Here you will find 8 sulfur-doped crystals that contain selenium, each with its substitution energy and gap between filled and empty levels as calculated in the unnamed code at the PBEsol level.

\begin{tabular}{lrrrr}
\hline
crystal & crystal structure & defect & substitution energy (eV) & gap between filled and empty levels (eV) \\
\hline
MgCu2SiSe4 & Pmn2\_1 & S-doped, cell of 32 atoms & -0.44 & 0.913 \\
MgSe & rock salt & S-doped, cell of 54 atoms & -0.38 & 1.791 \\
Mg2GaCuSe4 & I-42m & S-doped, cell of 40 atoms & -0.35 & 0.967 \\
ThSeO & P4/nmm & S-doped, cell of 24 atoms & -0.34 & 0.622 \\
Cu3PSe4 & Pmn2\_1 & S-doped, cell of 32 atoms & -0.30 & 0.049 \\
Ga2HgSe4 & I-4 & S-doped, cell of 35 atoms & -0.14 & 0.944 \\
HgSe & zinc blende & S-doped, cell of 54 atoms & 0.05 & 0.000 \\
Al3CuP2Se2 & P-4m2 & S-doped, cell of 32 atoms & 0.34 & 0.000 \\
\hline
\end{tabular}

Splitting the table helps here: 3 crystals contain magnesium, with a mean gap between filled and empty levels of 1.224 eV, against 0.323 eV for the others. The gap between filled and empty levels mostly falls as the substitution energy rises. S-doped Mg2GaCuSe4 does not fit this tendency. Its substitution energy is higher than that of S-doped MgCu2SiSe4 (−0.35 eV against −0.44 eV), yet its gap between filled and empty levels is larger (0.967 eV against 0.913 eV).